Results for point defects in crystals that contain oxygen: change in volume per atom, maximum gap near the Fermi level and distance to the site's neighbours

For 9 point defects in crystals that contain oxygen, the change in volume per atom, maximum gap near the Fermi level and distance to the site's neighbours were calculated with PBEsol, using VASP, and are collected in the table below.

<table>
<tr><th>crystal</th><th>crystal structure</th><th>defect</th><th>change in volume (%)</th><th>max. gap near the Fermi level (eV)</th><th>mean distance to neighbours (Å)</th></tr>
<tr><td>Ba3Zr2O7</td><td>I4/mmm</td><td>14.3% Cl</td><td>8.947</td><td>2.8</td><td>2.654</td></tr>
<tr><td>LuH3O3</td><td>P6_3</td><td>Ti-doped, cell of 28 atoms</td><td>-0.653</td><td>3.6</td><td>2.352</td></tr>
<tr><td>Si3GeO8</td><td>Immm</td><td>Al-doped, cell of 36 atoms</td><td>1.177</td><td>3.8</td><td>1.872</td></tr>
<tr><td>FeBO3</td><td>R-3c</td><td>Mg-doped, cell of 40 atoms</td><td>-0.136</td><td>0.2</td><td>2.086</td></tr>
<tr><td>MgZn3O4</td><td>Amm2</td><td>La-doped, cell of 32 atoms</td><td>4.247</td><td>1.2</td><td>2.265</td></tr>
<tr><td>ZrO2</td><td>Pca2_1</td><td>In-doped, cell of 24 atoms</td><td>1.232</td><td>3.8</td><td>2.232</td></tr>
<tr><td>K2ZrO3</td><td>Pnma</td><td>Rb-doped, cell of 24 atoms</td><td>1.292</td><td>3.7</td><td>2.905</td></tr>
<tr><td>InBiO3</td><td>R32</td><td>12.5% Zn</td><td>-1.293</td><td>1.7</td><td>2.196</td></tr>
<tr><td>ScIn3O6</td><td>R3</td><td>8.33% Cd</td><td>0.515</td><td>1.9</td><td>2.273</td></tr>
</table>

Comparing the maximum gap near the Fermi level with the change in volume per atom, no clear pattern appears in these data. If we take only the 3 crystals that contain zirconium, the mean maximum gap near the Fermi level is 3.4 eV. The crystals outside this group give a mean of 2.1 eV.